This table contains 9 sheets that contain aluminium. Their band gap, layer spacing and energy above the bulk were computed in VASP with r2SCAN+D3(BJ).

```
crystal          form  band gap (eV)  layer spacing (Å)  energy above the bulk (J/m²)
Mg2Al2Se5    2 layers           1.95              16.03                          0.25
Al8Te2Se3S3  2 layers           1.62               8.30                          0.24
AlSe         5 layers           1.60               5.58                          0.24
AlHO2        3 layers           5.20               5.97                          1.09
MgAl2H8      3 layers           5.28               5.73                          0.41
AlClO        2 layers           6.88               7.77                          0.25
ScAlCl6      2 layers           4.34               5.87                          0.19
AlIn2Se3     2 layers           1.98               8.41                          0.25
AlTe         2 layers           2.02               7.81                          0.24
```

Of all entries, Mg2Al2Se5 has the largest layer spacing, at 16.03 Å, while AlSe has the smallest, at 5.58 Å. The layer spacing does not follow the band gap in any clear way here. A mean layer spacing of 9.58 Å is found for the 4 crystals that contain selenium, compared with 6.63 Å for the rest.